# Crystals that contain silicon: mean nearest-neighbour distance and density

Here we have 8 crystals that contain silicon, and the table gives their mean nearest-neighbour distance and density as we calculate them with r2SCAN in the unnamed code. Unlike the other columns, the mean atomic mass follows from the formula rather than from the calculations.

| crystal | structure | mean nearest-neighbour distance (Å) | mean atomic mass (u) | density (g/cm³) |
|---|---|---|---|---|
| Pd3Pt3Si2Ge | Pm | 2.48 | 115 | 13.017 |
| NiIrSi2 | Pmc2_1 | 2.33 | 77 | 9.717 |
| VCo2Si | Heusler | 2.44 | 49 | 7.327 |
| Si5Pb3 | Pmm2 | 2.50 | 95 | 5.890 |
| Si2Sn | Imma | 2.46 | 58 | 3.949 |
| MgSiSbAs | P-4 | 2.51 | 62 | 3.898 |
| Zr2HfSi3O12 | P2 | 1.71 | 35 | 3.788 |
| TiSiO4 | Pmma | 1.67 | 23 | 1.906 |

The density runs from 1.906 g/cm³ for TiSiO4 up to 13.017 g/cm³ for Pd3Pt3Si2Ge. The table shows a clear tendency. Crystals whose density is higher mostly have a mean atomic mass that is higher too.

Not every pair follows it. VCo2Si has a density of 7.327 g/cm³ and MgSiSbAs one of 3.898 g/cm³, but the mean atomic mass of VCo2Si is 49 u, which is lower than the 62 u of MgSiSbAs. MgSiSbAs has the heavier atoms, yet it is the less dense of the two. The reason is that its atoms take up more room, 26.53 Å³ per atom against 11.16 Å³ for VCo2Si. Density is mean atomic mass over volume per atom, so the extra volume outweighs the extra mass.